This table reports the effective electron mass and density of 6 crystals that contain aluminium, calculated with PBE+U using SIESTA.

```
crystal,electron mass (mₑ),density (g/cm³)
YAl2Cu3O6,0.56,4.954
AlGaCu2O4,0.44,5.458
La2AlCu3O6,0.80,5.292
ScAlCu2O4,0.57,4.642
AlInCu2O4,0.42,5.566
LaAl2Cu3O6,0.54,5.234
```

Crystals with a higher density tend to have a smaller effective electron mass. This does not hold for La2AlCu3O6 compared with YAl2Cu3O6. With a higher density, 5.292 g/cm³ versus 4.954 g/cm³, La2AlCu3O6 nonetheless has a larger effective electron mass, 0.80 mₑ versus 0.56 mₑ.